Calculated maximum shift of a host atom and defect formation energy of point defects in crystals that contain oxygen

The maximum shift of a host atom and defect formation energy of 15 point defects in crystals that contain oxygen were calculated with SevenNet 0.13.0 at the SevenNet-0 level and are collected in the table.

```
crystal     crystal structure                                                     defect  max. shift of a host atom (Å)  defect formation energy (eV)
TaNb2BiO10               Amm2                  O vacancy (site 3 of 6), cell of 27 atoms                          2.569                        −1.108
IrO2                 P4_2/mnm                           O interstitial, cell of 25 atoms                          0.693                         3.319
LaGaO3                   Imma                        Ga-on-La antisite, cell of 30 atoms                          0.567                         5.962
Mg2Ga3InO8               R-3m  O vacancy (next to 2 Ga, 1 In and 1 Mg), cell of 27 atoms                          0.554                         5.101
TaNbO5                 Pmc2_1        O vacancy (next to 1 Nb and 1 Ta), cell of 27 atoms                          0.472                         4.348
HfIrRu2O8                Pmmm        O vacancy (next to 1 Hf and 2 Ru), cell of 23 atoms                          0.300                         3.382
MgTa2O6                Pmn2_1                          Mg interstitial, cell of 37 atoms                          0.291                        −1.011
LuTaSi2O8                 I-4                 Si vacancy (site 1 of 2), cell of 23 atoms                          0.267                        12.708
Mg4SiGeO8                P3m1                  O vacancy (site 3 of 4), cell of 27 atoms                          0.214                         4.491
MgZn2Cd3O6               P3m1          Cd-on-Zn antisite (site 1 of 2), cell of 36 atoms                          0.197                         0.677
Sr2TiNbO6              P4/mmm                 O vacancy (next to 2 Nb), cell of 29 atoms                          0.191                         5.489
AlGaIn2O6               P-6m2                        Ga-on-In antisite, cell of 30 atoms                          0.137                        −0.398
LaScO3                   Pnma                  O vacancy (5-fold site), cell of 39 atoms                          0.128                         6.937
Mg2Al3GaO8               R-3m                        Ga-on-Mg antisite, cell of 28 atoms                          0.034                         3.565
SiO2                 P4_12_12                           H interstitial, cell of 25 atoms                          0.021                         2.374
```

Of these crystals, the Si vacancy in LuTaSi2O8 has the highest defect formation energy, at 12.708 eV, whilst the O vacancy in TaNb2BiO10 has the lowest defect formation energy, at −1.108 eV. Knowing the defect formation energy of a crystal here says little about its maximum shift of a host atom. The mean defect formation energy is 6.524 eV for the 3 crystals that contain silicon and 3.022 eV for the others.

All defects are neutral, with energies given for atoms exchanged with the pure elements.